# Computed density and volume per atom across crystals that contain tungsten

Using SevenNet with SevenNet-l3i5, the density and volume per atom were calculated for 11 crystals that contain tungsten, and the table below gives the values. Unlike the other columns, the mean atomic mass is not calculated but follows directly from the formula.

| crystal | density (g/cm³) | volume per atom (Å³) | mean atomic mass (u) |
|---|---|---|---|
| TaWMo2 (P2/m) | 14.04 | 16.46 | 139.17 |
| WO3 (P4/nmm) | 6.65 | 14.46 | 57.96 |
| WSiGe (Amm2) | 10.89 | 14.46 | 94.85 |
| W3MoO12 (I4mm) | 6.01 | 14.50 | 52.47 |
| WGe2 (I4/mmm) | 11.79 | 15.45 | 109.70 |
| TaW12Mo (P-1) | 18.11 | 16.26 | 177.36 |
| Ti3WO8 (Immm) | 5.66 | 11.14 | 37.95 |
| HfW2MoN4 (P-6m2) | 13.61 | 10.65 | 87.27 |
| NbW (R-3m) | 13.24 | 17.36 | 138.37 |
| WMoO6 (P4/mmm) | 5.44 | 14.33 | 46.97 |
| Ta2W3 (R-3m) | 18.13 | 16.73 | 182.68 |

NbW has the largest volume per atom in the table, 17.36 Å³, and HfW2MoN4 the smallest volume per atom, 10.65 Å³. In most cases, a crystal with a higher mean atomic mass also has a larger volume per atom. For TaW12Mo and NbW the tendency does not hold. With 177.36 u, the mean atomic mass of TaW12Mo is higher than the 138.37 u of NbW, yet its volume per atom, 16.26 Å³, is smaller than 17.36 Å³.